**Overview of electron affinity and ionisation energy in films with (001) faces**

The table lists the electron affinity and ionisation energy of 11 films with (001) faces, calculated with r2SCAN in the unnamed code. Before the present calculations, each structure was relaxed with PBEsol.

<table>
<tr><th>crystal</th><th>crystal structure</th><th>film</th><th>electron affinity (eV)</th><th>ionisation energy (eV)</th></tr>
<tr><td>BeInN(001)</td><td>Cmce</td><td>5.0 Å</td><td>3.3</td><td>4.3</td></tr>
<tr><td>Ge(001)</td><td>Cmcm</td><td>19.8 Å, H-capped</td><td>3.8</td><td>4.3</td></tr>
<tr><td>GeTe(001)</td><td>P4/nmm</td><td>8.8 Å</td><td>4.0</td><td>4.5</td></tr>
<tr><td>SiGe(001)</td><td>C2/c</td><td>11.1 Å, H-capped</td><td>3.6</td><td>5.0</td></tr>
<tr><td>NiP2(001)</td><td>Pa-3</td><td>13.5 Å</td><td>5.0</td><td>5.0</td></tr>
<tr><td>HfSe2(001)</td><td>P2_1/c</td><td>12.9 Å</td><td>4.3</td><td>5.6</td></tr>
<tr><td>TaInSe2S2(001)</td><td>P2_1/c</td><td>6.3 Å</td><td>4.9</td><td>5.9</td></tr>
<tr><td>WPbS4(001)</td><td>I4_1/a</td><td>3.9 Å</td><td>4.8</td><td>6.2</td></tr>
<tr><td>HfTiO4(001)</td><td>P2/c</td><td>10.1 Å</td><td>3.7</td><td>6.3</td></tr>
<tr><td>ZrS2(001)</td><td>P2_1/c</td><td>6.2 Å</td><td>5.2</td><td>6.7</td></tr>
<tr><td>SnO2(001)</td><td>rutile</td><td>8.0 Å</td><td>5.6</td><td>6.8</td></tr>
</table>

As a rule, the electron affinity rises as the ionisation energy rises, although individual crystals deviate. One exception is HfTiO4(001) compared with NiP2(001). Its ionisation energy of 6.3 eV exceeds the 5.0 eV of NiP2(001), while its electron affinity of 3.7 eV is smaller than the 5.0 eV of NiP2(001).

The 3 crystals that contain germanium have a mean ionisation energy of 4.6 eV, against 5.8 eV for the others. A close match in ionisation energy (6.2 eV for WPbS4(001), 6.3 eV for HfTiO4(001)) does not carry over to electron affinity, which is 4.8 eV for WPbS4(001) and 3.7 eV for HfTiO4(001).